Below are 15 point defects in crystals that contain sulfur. Their substitution energy and maximum gap near the Fermi level come from PBE+D3(BJ) calculations carried out in the unnamed plane-wave code.

```json
[
  {"crystal": "W4SeS7", "crystal structure": "P3m1", "defect": "Ta-doped, cell of 48 atoms", "substitution energy (eV)": -0.717, "max. gap near the Fermi level (eV)": 0.51},
  {"crystal": "WMoSe2S2", "crystal structure": "P3m1", "defect": "Ta-doped, cell of 24 atoms", "substitution energy (eV)": -0.669, "max. gap near the Fermi level (eV)": 0.52},
  {"crystal": "W2MoS6", "crystal structure": "Cm", "defect": "Ta-doped, cell of 36 atoms", "substitution energy (eV)": -0.622, "max. gap near the Fermi level (eV)": 0.79},
  {"crystal": "Zr2Sn2Se5S3", "crystal structure": "Cm", "defect": "Br-doped, cell of 24 atoms", "substitution energy (eV)": -0.470, "max. gap near the Fermi level (eV)": 0.29},
  {"crystal": "HfS2", "crystal structure": "CdI2 type", "defect": "Cl-doped, cell of 27 atoms", "substitution energy (eV)": -0.132, "max. gap near the Fermi level (eV)": 0.98},
  {"crystal": "WS2", "crystal structure": "R3m", "defect": "Se-doped, cell of 36 atoms", "substitution energy (eV)": 0.612, "max. gap near the Fermi level (eV)": 0.90},
  {"crystal": "WSeS", "crystal structure": "P3m1", "defect": "P-doped, cell of 36 atoms", "substitution energy (eV)": 1.077, "max. gap near the Fermi level (eV)": 0.43},
  {"crystal": "SnS2", "crystal structure": "CdI2 type", "defect": "Sb-doped, −1.6% biaxial strain in the (0001) plane, cell of 54 atoms", "substitution energy (eV)": 1.106, "max. gap near the Fermi level (eV)": 0.91},
  {"crystal": "MoS2", "crystal structure": "P6_3/mmc", "defect": "Br-doped, +0.75% biaxial strain in the (0001) plane, cell of 24 atoms", "substitution energy (eV)": 1.523, "max. gap near the Fermi level (eV)": 0.44},
  {"crystal": "Ga3InS4", "crystal structure": "P3m1", "defect": "Pb-doped, cell of 32 atoms", "substitution energy (eV)": 1.674, "max. gap near the Fermi level (eV)": 0.38},
  {"crystal": "WMo3Se3S5", "crystal structure": "Cm", "defect": "Re-doped, cell of 24 atoms", "substitution energy (eV)": 1.723, "max. gap near the Fermi level (eV)": 0.60},
  {"crystal": "Al2SeS", "crystal structure": "P-6m2", "defect": "P-doped, cell of 72 atoms", "substitution energy (eV)": 1.797, "max. gap near the Fermi level (eV)": 0.80},
  {"crystal": "MoSeS", "crystal structure": "R3m", "defect": "P-doped, −3% biaxial strain in the (0001) plane, cell of 36 atoms", "substitution energy (eV)": 1.817, "max. gap near the Fermi level (eV)": 0.55},
  {"crystal": "GaIn3Se3S", "crystal structure": "P3m1", "defect": "Sb-doped, −3% biaxial strain in the (0001) plane, cell of 32 atoms", "substitution energy (eV)": 2.456, "max. gap near the Fermi level (eV)": 0.71},
  {"crystal": "Hf2SeS3", "crystal structure": "P3m1", "defect": "In-doped, cell of 24 atoms", "substitution energy (eV)": 4.377, "max. gap near the Fermi level (eV)": 0.45}
]
```

- The maximum gap near the Fermi level does not follow the substitution energy in any clear way here.
- The maximum gap near the Fermi level ranges from 0.29 eV for Br-doped Zr2Sn2Se5S3 to 0.98 eV for Cl-doped HfS2.
- Of the crystals listed, 9 contain selenium. Their mean maximum gap near the Fermi level is 0.54 eV, compared with 0.73 eV for the others.

Defect energies are given for neutral defects, with atoms exchanged with the pure elements.